# Results for films with (0001) faces: work function and density of states near the Fermi level

The work function and density of states near the Fermi level in the following table are calculated values. They were obtained with RPBE in VASP for 7 films with (0001) faces. The structures used here come from an earlier relaxation with PBE, not with the method of the present calculations.

| crystal | crystal structure | film | work function (eV) | DOS within 0.2 eV of the Fermi level (states/eV per atom) |
|---|---|---|---|---|
| WSiAs(0001) | – | 9 Å, As at the surface | 4.039 | 0.624 |
| NbSi2(0001) | P6_422 | 13.2 Å | 3.931 | 0.687 |
| WSiSn(0001) | – | 9 Å, Sn at the surface | 3.493 | 0.712 |
| CuWSi(0001) | – | 9 Å, Cu at the surface | 4.698 | 0.719 |
| Ni3S2(0001) | R32 | 9.5 Å | 5.138 | 0.946 |
| GaRu3(0001) | P6_3/mmc | 6.5 Å | 4.591 | 1.195 |
| Ir(0001) | hcp | 20.0 Å | 5.422 | 1.364 |

With 1.364 states/eV per atom, the density of states near the Fermi level of Ir(0001) is the highest in this table. The density of states near the Fermi level of WSiAs(0001), 0.624 states/eV per atom, is the lowest. If you compare the density of states near the Fermi level and the work function column, you will see that a higher density of states near the Fermi level mostly goes with a larger work function.

One exception is WSiSn(0001), whose density of states near the Fermi level of 0.712 states/eV per atom is higher than the 0.624 states/eV per atom of WSiAs(0001), whilst its work function, 3.493 eV, is smaller than 4.039 eV. The density of states near the Fermi level is practically the same for WSiSn(0001) (0.712 states/eV per atom) and for CuWSi(0001) (0.719 states/eV per atom). Even so, the work function of WSiSn(0001) is 3.493 eV and that of CuWSi(0001) is 4.698 eV. On average, the density of states near the Fermi level is 0.685 states/eV per atom for the 4 crystals that contain silicon. For the remaining crystals it is 1.168 states/eV per atom.